**Films with (0001) faces and their calculated surface energy and mean nearest-neighbour distance**

The table lists the surface energy and mean nearest-neighbour distance of 11 films with (0001) faces, all calculated with PET-OMat-S in UPET.

| crystal | crystal structure | film | surface energy (J/m²) | mean nearest-neighbour distance (Å) |
|---|---|---|---|---|
| TaMo4(0001) | R-3m | 18.2 Å | 2.86 | 2.67 |
| Ru(0001) | hcp | 17.2 Å | 2.45 | 2.62 |
| Rh(0001) | hcp | 15.2 Å | 2.03 | 2.68 |
| TaSi2(0001) | P6_422 | 6.6 Å | 1.97 | 2.57 |
| MoSi2(0001) | P6_222 | 4.4 Å | 1.89 | 2.51 |
| Li3Al2(0001) | R-3m | 9.4 Å | 1.80 | 2.66 |
| Sn3N4(0001) | P6_3/m | 8.7 Å | 1.52 | 2.03 |
| TaSi(0001) | P6_3/mmc | 19.7 Å | 1.36 | 2.48 |
| Al3Pt2(0001) | P-3m1 | 10.5 Å | 1.36 | 2.56 |
| Ni3S2(0001) | R32 | 11.7 Å | 1.14 | 2.23 |
| Sr3CrN3(0001) | P6_3/m | 5.2 Å | 0.45 | 2.07 |

Looking at surface energy, the range runs from 0.45 J/m² for Sr3CrN3(0001) up to 2.86 J/m² for TaMo4(0001). Sort by mean nearest-neighbour distance and the surface energy mostly climbs along, though a few crystals step out of line. Li3Al2(0001) breaks this: its mean nearest-neighbour distance is larger than that of TaSi2(0001), 2.66 Å against 2.57 Å, yet its surface energy is lower, 1.80 J/m² against 1.97 J/m². Compare TaMo4(0001) and Li3Al2(0001): the mean nearest-neighbour distance is almost equal (2.67 Å against 2.66 Å), the surface energy is not (2.86 J/m² against 1.80 J/m²).